# Data for point defects in crystals that contain oxygen: calculated gap between filled and empty levels and maximum shift of a host atom

We calculated the gap between filled and empty levels and maximum shift of a host atom of 19 point defects in crystals that contain oxygen with PBE. The calculations were run in VASP, and the results are collected in the table below.

```
crystal     crystal structure                                                                      defect  gap between filled and empty levels (eV)  max. shift of a host atom (Å)
TiFeO3                    R3c                                                Fe vacancy, cell of 39 atoms                                      0.00                          0.185
RbLuO2                   R-3m                                                Lu vacancy, cell of 27 atoms                                      0.00                          0.371
CdO                 rock salt                                            O interstitial, cell of 33 atoms                                      0.00                          0.709
Y2O3                    P-3m1    H interstitial, +1% biaxial strain in the (0001) plane, cell of 31 atoms                                      0.00                          1.008
RbBe2BO3F2                R32                                                 B vacancy, cell of 35 atoms                                      0.00                          0.116
K2NaNb3O9                P3m1                                           Cu interstitial, cell of 31 atoms                                      0.00                          0.632
Bi2SeO2                I4/mmm                                           Li interstitial, cell of 26 atoms                                      0.00                          0.811
Mg4MnO5                  R-3m                                  Mg vacancy (site 1 of 2), cell of 39 atoms                                      0.06                          0.355
Mg2Sn3O8               P6_3mc                                  Mg vacancy (4-fold site), cell of 25 atoms                                      0.12                          0.197
Zr2HfTiO8               I-42m                                           Ti interstitial, cell of 25 atoms                                      0.42                          0.226
NbVO5                      Cc                                                 V vacancy, cell of 27 atoms                                      1.08                          1.345
TiSiO4                   Cmmm  Ti-on-Si antisite, −2% biaxial strain in the (001) plane, cell of 24 atoms                                      1.46                          0.195
GaInO3                    R-3                                         In-on-Ga antisite, cell of 40 atoms                                      1.48                          0.154
Mg4CdO5                  R-3m                                   O vacancy (site 3 of 3), cell of 39 atoms                                      1.57                          0.129
Si2GeSnO8                Cmmm                         O vacancy (next to 1 Ge and 2 Si), cell of 23 atoms                                      2.56                          0.753
ZrHf2TiO8                  Cm                           Ti-on-Hf antisite (site 1 of 2), cell of 36 atoms                                      2.76                          0.123
La2MgGeO6                Pmm2                                   O vacancy (site 1 of 5), cell of 29 atoms                                      2.96                          0.685
ZrHf3O8                 I-42m                                  Hf vacancy (site 1 of 2), cell of 23 atoms                                      3.24                          1.298
LiTaO3                    R-3                                            O interstitial, cell of 41 atoms                                      3.88                          0.826
```

Among these crystals the maximum shift of a host atom is largest for the V vacancy in NbVO5 and smallest for the B vacancy in RbBe2BO3F2, with values of 1.345 Å and 0.116 Å. For these crystals the maximum shift of a host atom and the gap between filled and empty levels appear unrelated, at least in any way that is clear from the table. Averaged over the 4 crystals that contain titanium, the maximum shift of a host atom is 0.182 Å, compared with 0.626 Å for the rest.